# Calculated values for crystals that contain platinum, formation energy, mean nearest-neighbour distance and density

The following table gives calculated formation energy, mean nearest-neighbour distance and density for 19 crystals that contain platinum. The calculations used MACE-MPA-0 and were carried out in MACE.

```json
[
  {"crystal": "TlPt5As (P4/mmm)", "formation energy (eV/atom)": -0.141, "mean nearest-neighbour distance (Å)": 2.63, "density (g/cm³)": 17.4},
  {"crystal": "Co2Pt2GePb (P-6m2)", "formation energy (eV/atom)": 0.170, "mean nearest-neighbour distance (Å)": 2.51, "density (g/cm³)": 13.6},
  {"crystal": "PtPb4 (Ccce)", "formation energy (eV/atom)": -0.127, "mean nearest-neighbour distance (Å)": 2.93, "density (g/cm³)": 11.9},
  {"crystal": "Cu3Ag3Pt (Cmcm)", "formation energy (eV/atom)": -0.022, "mean nearest-neighbour distance (Å)": 2.67, "density (g/cm³)": 11.1},
  {"crystal": "CoNiPt2Ge4 (Pm)", "formation energy (eV/atom)": -0.393, "mean nearest-neighbour distance (Å)": 2.41, "density (g/cm³)": 10.9},
  {"crystal": "MnAlAgPt (F-43m)", "formation energy (eV/atom)": -0.382, "mean nearest-neighbour distance (Å)": 2.71, "density (g/cm³)": 10.4},
  {"crystal": "Zn2Pt (antifluorite)", "formation energy (eV/atom)": -0.362, "mean nearest-neighbour distance (Å)": 2.58, "density (g/cm³)": 10.2},
  {"crystal": "Pt2RhIrO8 (Pmmm)", "formation energy (eV/atom)": -0.779, "mean nearest-neighbour distance (Å)": 1.99, "density (g/cm³)": 10.1},
  {"crystal": "MnFeCo9Pt (P3m1)", "formation energy (eV/atom)": 0.009, "mean nearest-neighbour distance (Å)": 2.51, "density (g/cm³)": 9.9},
  {"crystal": "Al2CoPtMo12 (Fm-3)", "formation energy (eV/atom)": -0.114, "mean nearest-neighbour distance (Å)": 2.54, "density (g/cm³)": 9.9},
  {"crystal": "SmGa3Pt (I-4m2)", "formation energy (eV/atom)": -0.737, "mean nearest-neighbour distance (Å)": 2.64, "density (g/cm³)": 9.8},
  {"crystal": "Al3PtIr (P3m1)", "formation energy (eV/atom)": -0.918, "mean nearest-neighbour distance (Å)": 2.51, "density (g/cm³)": 9.7},
  {"crystal": "Al3Cu2Pt (P4/mmm)", "formation energy (eV/atom)": -0.446, "mean nearest-neighbour distance (Å)": 2.61, "density (g/cm³)": 8.1},
  {"crystal": "Ti2CoPtSi2 (P2_1/m)", "formation energy (eV/atom)": -0.935, "mean nearest-neighbour distance (Å)": 2.41, "density (g/cm³)": 8.0},
  {"crystal": "PdPtS2 (P2/m)", "formation energy (eV/atom)": -0.430, "mean nearest-neighbour distance (Å)": 2.34, "density (g/cm³)": 7.9},
  {"crystal": "Ni3PtSi4 (Pm)", "formation energy (eV/atom)": -0.542, "mean nearest-neighbour distance (Å)": 2.32, "density (g/cm³)": 7.8},
  {"crystal": "Al8Co3NiCu3Pt (Pmm2)", "formation energy (eV/atom)": -0.505, "mean nearest-neighbour distance (Å)": 2.50, "density (g/cm³)": 6.9},
  {"crystal": "Al8Co2NiPt (P422)", "formation energy (eV/atom)": -0.515, "mean nearest-neighbour distance (Å)": 2.46, "density (g/cm³)": 5.6},
  {"crystal": "CsRbPtCl6 (F-43m)", "formation energy (eV/atom)": -1.378, "mean nearest-neighbour distance (Å)": 2.66, "density (g/cm³)": 3.5}
]
```

Sorting by density and by formation energy gives broadly similar orders, since crystals with a higher density tend to have a higher formation energy. Pt2RhIrO8 and PdPtS2 go against this tendency. The density of Pt2RhIrO8 (10.1 g/cm³) is higher than that of PdPtS2 (7.9 g/cm³), yet its formation energy (-0.779 eV/atom) is lower than the formation energy of PdPtS2 (-0.430 eV/atom). The highest formation energy in the table belongs to Co2Pt2GePb, and the lowest formation energy belongs to CsRbPtCl6. With almost equal density, 9.9 g/cm³ for MnFeCo9Pt and 9.8 g/cm³ for SmGa3Pt, the two crystals still differ clearly in formation energy, at 0.009 eV/atom and -0.737 eV/atom.